Elastic constant C44, lattice parameter a and transverse speed of sound across crystals of the CsCl type

For 9 crystals of the CsCl type, the elastic constant C44, lattice parameter a and transverse speed of sound were computed at the CHGNet 0.3.0 level with the chgnet package. The table gives the results. No calculation was needed for the mean atomic mass, which follows from the formula.

```
crystal	C44 (GPa)	a (Å)	mean atomic mass (u)	transverse speed of sound (km/s)
LiPb	9	3.5597	107	0.729
MgSc	11	3.5789	35	1.695
ZrZn	12	3.3363	78	1.138
YHg	12	3.7314	145	0.969
LuZn	14	3.5019	120	1.170
HfCo	16	3.1606	119	1.161
HfRu	22	3.2468	140	1.222
VFe	30	2.8863	53	2.001
CoGe	45	2.9020	66	1.671
```

At the top of the elastic constant C44 range stands CoGe with 45 GPa. At the bottom stands LiPb with 9 GPa. The elastic constant C44 and the lattice parameter a tend to move in opposite directions. Where the elastic constant C44 is higher, the lattice parameter a is mostly smaller. An exception appears between YHg (elastic constant C44 12 GPa, lattice parameter a 3.7314 Å) and LiPb (elastic constant C44 9 GPa, lattice parameter a 3.5597 Å). The elastic constant C44 is higher for YHg, but its lattice parameter a is larger.